**Films that contain sulfur and their calculated surface energy, ionisation energy and electron affinity**

We computed the surface energy, ionisation energy and electron affinity of 10 films that contain sulfur with r2SCAN in the unnamed plane-wave code. The values are listed below.

```
crystal            crystal structure    film  surface energy (J/m²)  ionisation energy (eV)  electron affinity (eV)
Zn4SeS3(11-20)                  P3m1   3.8 Å                  0.379                    6.47                     2.9
Zn3Hg2SeS4(11-20)                R3m   5.9 Å                  0.349                    6.15                     4.1
ZnAlPS(11-20)                    R3m  17.2 Å                  0.791                    6.05                     3.8
GaAg2BS4(100)                    I-4   8.2 Å                  0.650                    6.00                     4.0
CdHgS2(100)                   Pna2_1   7.2 Å                  0.295                    5.98                     4.5
MgCdHg3S5(100)                  Imm2   6.2 Å                  0.401                    5.63                     4.5
ThSO(100)                     P4/nmm   9.8 Å                  1.198                    5.11                     2.8
Mg2SnS3(010)                    Immm   5.5 Å                  0.155                    5.09                     2.7
Cu2GeS3(010)                    Imm2   5.5 Å                  0.407                    4.96                     4.8
KYS2(11-20)                     R-3m   8.1 Å                  0.740                    4.90                     2.0
```

We find no clear connection between the surface energy and the electron affinity for these crystals. The 3 crystals that contain mercury have a mean electron affinity of 4.4 eV, compared with 3.3 eV for the remaining crystals.